I calculated the maximum atomic spin moment, defect formation energy and maximum gap near the Fermi level of 7 oxygen vacancies with PBEsol, running VASP 6.6.1, and set out the values in the table below.

```
crystal	crystal structure	defect	max. spin moment of an atom (μB)	defect formation energy (eV)	max. gap near the Fermi level (eV)
Sr2TiMnO6	Fm-3m	O vacancy, cell of 39 atoms	3.2	3.580	0.56
CoSnBi2O6	R3	O vacancy (site 2 of 2), cell of 29 atoms	2.5	3.698	0.26
Sr2ScVO6	I4/m	O vacancy (6-fold site), cell of 29 atoms	0.8	4.016	1.48
La2CrFeO6	R-3	O vacancy, cell of 29 atoms	3.7	4.444	0.42
MgCr2O4	I4_1/amd	O vacancy, cell of 27 atoms	2.8	5.138	0.84
SrTiGeO5	P2_1/c	O vacancy (site 4 of 5), cell of 31 atoms	0.5	5.648	2.55
Hf2TiVO8	Pm	O vacancy (site 6 of 8), cell of 23 atoms	1.0	6.389	2.61
```

By and large, defect formation energy and maximum gap near the Fermi level move in the same direction in this table. I note an exception in the O vacancy in CoSnBi2O6 and the O vacancy in Sr2TiMnO6. Although the O vacancy in CoSnBi2O6 has a higher defect formation energy (3.698 eV) than the O vacancy in Sr2TiMnO6 (3.580 eV), its maximum gap near the Fermi level of 0.26 eV is smaller than the 0.56 eV found for the O vacancy in Sr2TiMnO6. The maximum gap near the Fermi level ranges from 0.26 eV for the O vacancy in CoSnBi2O6 to 2.61 eV for the O vacancy in Hf2TiVO8. The mean maximum gap near the Fermi level is 1.91 eV for the 3 crystals that contain titanium and 0.75 eV for all the others.